Calculated values of ionisation energy and band gap follow for 10 films that contain silicon. Method: HSE06. Program: VASP. The crystal structures were relaxed beforehand with PBEsol.

```
crystal         crystal structure              film  ionisation energy (eV)  band gap (eV)
Mg4SiGe(11-20)               R-3m            11.2 Å                   4.178            0.6
SiGe(010)                    Imm2  12.9 Å, H-capped                   4.733            1.1
Si3SnC4(11-20)               P3m1             6.4 Å                   5.710            1.7
Si3GeSn2(100)                Imm2   6.2 Å, H-capped                   5.007            1.7
Si4GeSn(010)                   Cm   8.0 Å, H-capped                   5.117            1.9
SiC(110)              zinc blende  15.4 Å, H-capped                   5.712            2.6
Si5Ge(100)                   Imm2   3.9 Å, H-capped                   5.558            2.9
SnSiO4(010)                P2_1/c             4.6 Å                   9.170            3.7
SiO2(001)                P4_12_12             8.8 Å                   9.305            5.4
SiGeO4(110)                C222_1            15.0 Å                   9.630            5.9
```

In most cases, a larger band gap goes with a higher ionisation energy. Si4GeSn(010) and Si3SnC4(11-20) go against this. Si4GeSn(010) has the larger band gap (1.9 eV against 1.7 eV), yet its ionisation energy is lower: 5.117 eV against 5.710 eV.

The band gap ranges from 0.6 eV for Mg4SiGe(11-20) to 5.9 eV for SiGeO4(110). The 3 crystals that contain oxygen have a mean band gap of 5.0 eV. The others average 1.8 eV.